The table that follows gathers 9 films that contain nitrogen together with their work function and density of states near the Fermi level. The values are not measured but calculated, with r2SCAN as implemented in the unnamed code.

```
crystal	crystal structure	film	work function (eV)	DOS within 0.2 eV of the Fermi level (states/eV per atom)
TaN(11-20)	WC type	8.9 Å	4.578	0.48
Ta2WCN2(010)	Amm2	8.8 Å	4.300	0.45
TaNb2N3(11-20)	P-6m2	7.3 Å	4.285	0.50
Cr2N(10-10)	P-31m	4.1 Å	4.225	1.17
NbWCN(11-20)	P3m1	4.4 Å	4.160	0.74
Nb2CN(11-20)	R-3m	9.5 Å	3.517	0.44
Nb4CN(010)	P2_1/m	6.2 Å	3.425	0.78
Ti6NO(10-10)	P-31c	8.9 Å	3.175	0.72
ThN(001)	rock salt	7.7 Å	2.185	0.35
```

The highest density of states near the Fermi level in the table belongs to Cr2N(10-10) and the lowest to ThN(001). Between density of states near the Fermi level and work function the table shows no evident connection. The 3 crystals that contain tantalum have a mean density of states near the Fermi level of 0.48 states/eV per atom, the others one of 0.70 states/eV per atom.